Outward shift of the neighbours and maximum shift of a host atom in point defects in crystals that contain molybdenum

We use the chgnet package to calculate, with CHGNet 0.3.0, the outward shift of the neighbours and maximum shift of a host atom of 7 point defects in crystals that contain molybdenum. The table collects the results.

```
crystal     crystal structure                                      defect  mean outward shift of neighbours (Å)  max. shift of a host atom (Å)
WMoSi3Ge                 P4mm          W-on-Mo antisite, cell of 24 atoms                                 0.006                            0.0
Sr2ZnMoO6                I4/m   O vacancy (6-fold site), cell of 29 atoms                                 0.153                            0.2
W3MoO12                  P4mm   W vacancy (site 1 of 3), cell of 31 atoms                                 0.014                            0.2
TaMoSe2S2                   –  Mo-on-Se antisite, sheet, cell of 36 atoms                                 0.367                            0.9
WMoO6                    P4mm  O vacancy (next to 1 Mo), cell of 31 atoms                                 0.321                            0.3
MgMo2P2O10                 P1   P vacancy (site 1 of 2), cell of 29 atoms                                 0.312                            0.6
Ba2ZnMoO6               Fm-3m                Zn vacancy, cell of 39 atoms                                 0.076                            0.1
```

The maximum shift of a host atom ranges from 0.0 Å for the W-on-Mo antisite in WMoSi3Ge to 0.9 Å for the Mo-on-Se antisite in TaMoSe2S2. On the whole, the crystals with the larger outward shift of the neighbours also have the larger maximum shift of a host atom. The tendency fails for the O vacancy in WMoO6 against the P vacancy in MgMo2P2O10: the outward shift of the neighbours of the O vacancy in WMoO6 is larger (0.321 Å versus 0.312 Å), and still its maximum shift of a host atom is smaller (0.3 Å versus 0.6 Å). Splitting the table, we find a mean maximum shift of a host atom of 0.2 Å among the 3 crystals that contain tungsten and 0.5 Å among the remaining ones.